Calculated maximum zone-centre phonon frequency without LO shift and mean nearest-neighbour distance of crystals that contain tin

In this table you will find 14 crystals that contain tin. I computed their maximum zone-centre phonon frequency without LO shift and mean nearest-neighbour distance with PET-OMAD-S, running UPET. One column differs from the others: the mean atomic mass is given by the formula, not by the calculations.

\begin{tabular}{lrrrr}
\hline
crystal & structure & mean atomic mass (u) & max. phonon at Γ, no LO shift (cm⁻¹) & mean nearest-neighbour distance (Å) \\
\hline
HfPdSn & half-Heusler & 134.5 & 186.19 & 2.7198 \\
AgSnAs & P4\_2/mmc & 100.5 & 267.26 & 2.6232 \\
GeSn & C2/m & 95.7 & 159.17 & 2.7307 \\
TiSnSe4 & Imma & 80.4 & 272.59 & 2.5817 \\
Zn6GeSn & Pmm2 & 73.0 & 202.73 & 2.6372 \\
CdSnPbTe3 & I4mm & 136.9 & 120.89 & 3.0246 \\
Tl2SnSe3 & P-1 & 127.4 & 240.93 & 2.7340 \\
CaRu4Sn6 & I-42m & 105.1 & 272.12 & 2.6479 \\
Si5Sn & I-4m2 & 43.2 & 472.37 & 2.4027 \\
InAu4Sn & R3 & 170.2 & 179.57 & 2.8002 \\
Si7Sn & P3m1 & 39.4 & 477.62 & 2.3845 \\
ZrSi2SnC2 & P3m1 & 48.4 & 860.16 & 2.0450 \\
Ge3Sn3N8 & Pm & 49.0 & 850.69 & 1.8935 \\
Pt10Si2SnPb & Pmmm & 166.6 & 367.46 & 2.5394 \\
\hline
\end{tabular}

As a rough rule, the higher the maximum zone-centre phonon frequency without LO shift, the smaller the mean nearest-neighbour distance, with some exceptions. I would point to Tl2SnSe3 and HfPdSn as a case that goes against this. Although Tl2SnSe3 has the higher maximum zone-centre phonon frequency without LO shift (240.93 cm⁻¹, compared with 186.19 cm⁻¹), its mean nearest-neighbour distance (2.7340 Å) is larger than that of HfPdSn (2.7198 Å). Whether all of these crystals can actually be made is not something these calculations reveal, and some are known only on paper.